This table presents the transverse speed of sound, shear modulus and density of 12 crystals that contain calcium. The values were computed with PET-OMAD-S using UPET.

```
crystal	structure	transverse speed of sound (km/s)	shear modulus (GPa)	density (g/cm³)
Ca4SO3	Pm-3m	4.50	63	3.09
CaMgC2O6	R-3	3.93	45	2.88
SrCa3Si8	C222	3.65	39	2.92
Sr2CaO3	P-3m1	3.60	60	4.65
SrCaBrN	P2/m	2.82	33	4.19
CaZrIr4	F-43m	2.44	88	14.78
Ca3Ga3GeSn2H3	R3	2.38	27	4.77
Sr2CaTe3	P-3m1	2.15	22	4.82
CaAgTeF	P4/nmm	1.94	23	6.08
CaAuBi	half-Heusler	1.75	28	9.26
CaHfPt2	Amm2	1.71	38	12.95
CaPb	P4/mmm	1.60	18	7.17
```

The extremes of the shear modulus in this set are CaZrIr4, at 88 GPa, and CaPb, at 18 GPa, the former being the highest and the latter the lowest. As a rule, those crystals whose transverse speed of sound is higher also have a shear modulus that is higher.

Not every crystal fits. CaMgC2O6 has a higher transverse speed of sound than CaZrIr4 (3.93 km/s against 2.44 km/s), but a lower shear modulus (45 GPa against 88 GPa). The 3 crystals that contain oxygen have a mean shear modulus of 56 GPa, compared with 35 GPa for the others.